Substitution energy and change in volume per atom of titanium-doped crystals

The table below lists the substitution energy and change in volume per atom of 8 titanium-doped crystals, all calculated with SevenNet-0 in SevenNet 0.13.0.

| crystal | crystal structure | defect | substitution energy (eV) | change in volume (%) |
|---|---|---|---|---|
| MgTe | wurtzite | Ti-doped, cell of 48 atoms | 1.351 | -0.3 |
| ScNi2 | cubic Laves | Ti-doped, cell of 24 atoms | 0.335 | -0.9 |
| TaV2 | cubic Laves | Ti-doped, cell of 24 atoms | 0.300 | -0.2 |
| Ni8Si3Ge | Pm | Ti-doped, cell of 24 atoms | -0.387 | 1.8 |
| WSi2 | I4/mmm | Ti-doped, cell of 27 atoms | -0.456 | 0.3 |
| LiMoC2 | R-3m | Ti-doped, cell of 28 atoms | -1.232 | 0.0 |
| Mo3Se4 | R-3 | Ti-doped, cell of 28 atoms | -1.399 | 0.1 |
| GeO2 | P4_2/mnm | Ti-doped, cell of 24 atoms | -3.877 | 1.5 |

The change in volume per atom and the substitution energy tend to move in opposite directions in this table, although not without exception. Compare Ti-doped Ni8Si3Ge with Ti-doped Mo3Se4. Although Ti-doped Ni8Si3Ge has the larger change in volume per atom of the two (1.8 % and 0.1 %), its substitution energy of -0.387 eV is higher than the -1.399 eV of Ti-doped Mo3Se4. Of the crystals in the table, Ti-doped Ni8Si3Ge has the largest change in volume per atom, at 1.8 %, and Ti-doped ScNi2 has the smallest, at -0.9 %. Here the defects carry no charge, and atoms are taken from or given to the pure elements.